This table gives 8 point defects in crystals that contain carbon and their distance to the site's neighbours and substitution energy. All values come from PET-MAD-S 1.6+D3(BJ) calculations run in UPET.

```
crystal     crystal structure                      defect  mean distance to neighbours (Å)  substitution energy (eV)
Si5Ge2SnC4                 R3  As-doped, cell of 24 atoms                             2.34                     −0.60
ScAl3C3              P6_3/mmc  Pb-doped, cell of 56 atoms                             2.23                      4.05
Si5Ge3C2                   C2  Sn-doped, cell of 30 atoms                             2.20                      0.40
Si3SnC4                  P3m1  Ge-doped, cell of 32 atoms                             1.99                      1.23
Al2CS                     R3m   N-doped, cell of 28 atoms                             1.99                     −2.32
Si4SnC5                  P3m1   B-doped, cell of 40 atoms                             1.95                      1.89
SiC                    P6_3mc   B-doped, cell of 32 atoms                             1.91                      2.11
C                     diamond   B-doped, cell of 54 atoms                             1.57                      0.74
```

Knowing the distance to the site's neighbours of a crystal in this table says little about its substitution energy. The substitution energy ranges from −2.32 eV for N-doped Al2CS to 4.05 eV for Pb-doped ScAl3C3.